**Computed change in volume per atom and substitution energy for tellurium-doped crystals**

For 7 tellurium-doped crystals, we calculated the change in volume per atom and substitution energy with MACE-MPA-0+D3(BJ), using MACE 0.3.16, and the results are collected in the table below.

```
crystal	crystal structure	defect	change in volume (%)	substitution energy (eV)
AlGa2As3	Imm2	Te-doped, cell of 30 atoms	1.22	0.279
Sb4Se3S3	Pmc2_1	Te-doped, cell of 40 atoms	0.97	0.456
Mo2SeS3	P-3m1	Te-doped, cell of 36 atoms	1.15	0.867
Al8Se7S	P3m1	Te-doped, cell of 64 atoms	0.67	0.959
CdHgI2Br2	P-4m2	Te-doped, cell of 24 atoms	1.93	1.767
Cs3RbI2Br2	R-3m	Te-doped, cell of 32 atoms	0.75	2.501
KBr	CsCl type	Te-doped, cell of 32 atoms	2.85	3.523
```

Within this table, the change in volume per atom and the substitution energy show no clear relation to each other. Averaged over the 3 crystals that contain bromine, the substitution energy is 2.597 eV, compared with 0.640 eV for the remaining ones.

Energies of the neutral defects are given relative to the pure elements, with which atoms are exchanged.